The table below lists the density and mean nearest-neighbour distance of 18 elemental crystals, calculated with r2SCAN+D4 in VASP 6.6.1.

\begin{tabular}{lrrr}
\hline
crystal & structure & density (g/cm³) & mean nearest-neighbour distance (Å) \\
\hline
Mg & fcc & 1.792 & 3.170 \\
Te & P3\_121 & 6.123 & 2.848 \\
S & P3\_121 & 2.108 & 2.062 \\
Ag & fcc & 10.507 & 2.889 \\
Li & bcc & 0.550 & 3.009 \\
Rb & hcp & 1.506 & 5.105 \\
Sb & Pm-3m & 6.976 & 3.072 \\
Al & fcc & 2.858 & 2.809 \\
Sb & hcp & 6.899 & 3.108 \\
In & bcc & 7.270 & 3.242 \\
In & Pm-3m & 6.838 & 3.032 \\
Be & hcp & 1.904 & 2.209 \\
As & R-3m & 5.710 & 2.517 \\
Ca & fcc & 1.555 & 3.926 \\
K & fcc & 0.857 & 4.749 \\
Sb & fcc & 7.585 & 3.353 \\
Na & bcc & 0.992 & 3.683 \\
Bi & R-3m & 9.703 & 3.072 \\
\hline
\end{tabular}

No clear tendency links the density to the mean nearest-neighbour distance in this table. Of all entries, Ag has the highest density (10.507 g/cm³), while Li has the lowest (0.550 g/cm³). Averaged over the 3 crystals that contain antimony, the density is 7.153 g/cm³. For the rest it is 4.018 g/cm³.